The table lists the density of states near the Fermi level, mean nearest-neighbour distance and work function of 10 films with (110) faces. We calculate all values with PBEsol in VASP.

```
crystal             crystal structure                     film  DOS within 0.2 eV of the Fermi level (states/eV per atom)  mean nearest-neighbour distance (Å)  work function (eV)
BeGaFe2Ni2Si2(110)                  –   8 Å, Ga at the surface                                                      0.521                               2.3005               4.732
Co3Ni2Ru(110)                    Pmmm                    8.1 Å                                                      1.471                               2.4150               5.179
PtReTe2S2(110)                   Imm2                   10.2 Å                                                      0.379                               2.4179               5.029
AlFe(110)                   CsCl type                    8.0 Å                                                      0.985                               2.4742               4.631
FeCoPt2(110)                     Pmmm                    4.3 Å                                                      1.094                               2.5225               5.287
LiAl(110)                       Fd-3m                   11.2 Å                                                      0.238                               2.7086               4.081
Y2Nb2AgPd(110)                      –   9 Å, Ag at the surface                                                      1.268                               2.7601               3.448
Ta2In3(110)                         –  13 Å, Ta at the surface                                                      1.697                               2.9035               4.828
SrCd(110)                   CsCl type                   16.9 Å                                                      0.857                               3.3718               2.900
Ca(110)                             –  10 Å, Ca at the surface                                                      1.372                               3.8152               2.870
```

The work function and the mean nearest-neighbour distance mostly move in opposite directions: a larger work function usually comes with a smaller mean nearest-neighbour distance. FeCoPt2(110) does not follow this trend. Its work function is larger than that of BeGaFe2Ni2Si2(110) (5.287 eV against 4.732 eV), but its mean nearest-neighbour distance is larger (2.5225 Å against 2.3005 Å).